Minimum optical phonon frequency, density of states near the Fermi level and shear modulus of crystals of four elements from calculation

In a series of CP2K calculations with PBE+D3, the minimum optical phonon frequency, density of states near the Fermi level and shear modulus were determined for 6 crystals of four elements, and the table summarizes the outcome. The mean atomic mass listed for each crystal follows from its formula alone and does not come from the calculations.

```
crystal,min. optical phonon at Γ (cm⁻¹),DOS within 0.2 eV of the Fermi level (states/eV per atom),mean atomic mass (u),shear modulus (GPa)
In2Ag4SnSb (Pmm2),25.2,0.39,112.7,10
Al2GePbI2 (P3m1),38.2,0.30,97.9,9
Sr2Zn4InTl (R-3m),47.5,0.37,94.5,14
Sn2TeSeS2 (P3m1),23.0,0.24,84.7,14
GaInAsN (P3m1),54.1,0.11,68.4,31
Al2Ga3Sb3N2 (Imm2),34.4,0.15,65.6,37
```

Of all the crystals listed, Al2Ga3Sb3N2 shows the highest shear modulus (37 GPa) and Al2GePbI2 the lowest (9 GPa). On the whole, the mean atomic mass is lower where the shear modulus is higher, even if not every pair of crystals follows this pattern. Not all crystals follow the trend, as In2Ag4SnSb and Al2GePbI2 show. The shear modulus is higher for In2Ag4SnSb (10 GPa versus 9 GPa), but the mean atomic mass of In2Ag4SnSb, 112.7 u, is higher than that of Al2GePbI2, 97.9 u.